The following table brings together 12 crystals of space group P-3m1, with elastic constant C11 and minimum optical phonon frequency for each, as calculated with rVV10 in the unnamed program.

```
crystal      C11 (GPa)  min. optical phonon at Γ (cm⁻¹)
PtSn3Se8        104.20                               16
Sc2Ge2S5        110.07                              -44
ZrSn3S8         119.84                               20
NbPt3S8         135.31                             -112
V2Pd3S8          31.14                               74
YI               51.48                               31
Y2Ge2Te5         69.02                              -44
SnPb2I6          30.65                               16
Ga2GeBi2Te7      46.11                              -73
TaWTe4          107.87                               13
ZrPt3S8         135.11                             -110
ZrNb3S8         148.83                               94
```

No consistent relation between the elastic constant C11 and the minimum optical phonon frequency emerges from these values. The 3 crystals in the table that contain zirconium have a mean elastic constant C11 of 134.59 GPa, compared with 76.21 GPa for the rest.

A negative number in this table of phonon frequencies does not describe a real vibration at all. It stands for an imaginary frequency, and it shows that the structure is not stable in this arrangement.